We calculated the density of states near the Fermi level, mean nearest-neighbour distance and work function for 8 films that contain gallium with vdW-DF-C09 in SIESTA 5.4.2, and the results are listed below.

```
crystal           crystal structure                     film  DOS within 0.2 eV of the Fermi level (states/eV per atom)  mean nearest-neighbour distance (Å)  work function (eV)
GaSb(100)                         –  14 Å, Sb at the surface                                                       0.45                               2.8334                4.36
Ga4Ni3(110)                    C2/m                   10.9 Å                                                       0.51                               2.3924                4.22
Ga5Bi2Sb3(100)                    –  14 Å, Bi at the surface                                                       0.42                               2.8539                4.16
La3Al2Ga3In(100)                  –  13 Å, In at the surface                                                       0.94                               2.8632                3.15
La3Al2Ga3Sn(100)                  –  13 Å, Sn at the surface                                                       0.91                               2.8623                3.06
LaAlGa(100)                       –  13 Å, Al at the surface                                                       0.94                               2.8424                3.02
La3ZnAl2Ga3(100)                  –  13 Å, Zn at the surface                                                       0.91                               2.8285                2.81
LaGa2(001)                     Imma                    4.2 Å                                                       1.13                               2.7940                2.53
```

Crystals with a higher density of states near the Fermi level mostly have a smaller work function. The trend is not followed by La3Al2Ga3In(100) and La3ZnAl2Ga3(100). The density of states near the Fermi level of La3Al2Ga3In(100) is higher (0.94 states/eV per atom, against 0.91 states/eV per atom for La3ZnAl2Ga3(100)), while the work function of La3Al2Ga3In(100), at 3.15 eV, is larger than the 2.81 eV of La3ZnAl2Ga3(100). On average, the work function is 2.91 eV for the 5 crystals that contain lanthanum and 4.25 eV for the remaining ones. The work function runs from 2.53 eV for LaGa2(001) up to 4.36 eV for GaSb(100).